### Crystals that contain phosphorus: mean nearest-neighbour distance and density

The mean nearest-neighbour distance and density of 15 crystals that contain phosphorus were calculated with SevenNet-0 in SevenNet 0.13.0 and are listed below. Mean atomic mass: taken from the formula, not from the calculations.

| crystal | mean atomic mass (u) | mean nearest-neighbour distance (Å) | density (g/cm³) |
|---|---|---|---|
| SrCaPBr (P4/mmm) | 59.64 | 2.9712 | 3.4 |
| AlIn4Sb2P3 (R3m) | 82.27 | 2.5712 | 4.7 |
| Al4SbAs2P (R3m) | 51.31 | 2.4625 | 3.5 |
| GaIn2P3 (Imm2) | 65.38 | 2.4537 | 4.4 |
| Ga6AsP5 (R3) | 54.01 | 2.3899 | 4.2 |
| CdP2 (I4_122) | 58.12 | 2.3648 | 4.1 |
| Lu2BeP2S (P-6m2) | 75.49 | 2.3568 | 5.3 |
| CoNiMo2P2 (P-62m) | 61.91 | 2.2979 | 8.4 |
| CrP (Pnma) | 41.48 | 2.2917 | 5.7 |
| FeNi2MoP2 (Amm2) | 55.19 | 2.2591 | 7.8 |
| Ga6P5N (C222) | 48.93 | 2.2578 | 4.2 |
| AlGa2P2N (Imm2) | 40.40 | 2.1784 | 3.9 |
| B4AsPN2 (Pm) | 22.14 | 1.6757 | 4.1 |
| InP3O9 (Cc) | 27.06 | 1.5715 | 3.2 |
| Ca2PH3O6 (P-62m) | 17.51 | 1.4135 | 2.7 |

The mean atomic mass tends to be higher where the mean nearest-neighbour distance is larger. This does not hold for Al4SbAs2P and CoNiMo2P2. The mean nearest-neighbour distance of Al4SbAs2P, 2.4625 Å, exceeds the 2.2979 Å of CoNiMo2P2, but the mean atomic mass of Al4SbAs2P is lower: 51.31 u against 61.91 u. Mean nearest-neighbour distance: maximum 2.9712 Å (SrCaPBr), minimum 1.4135 Å (Ca2PH3O6).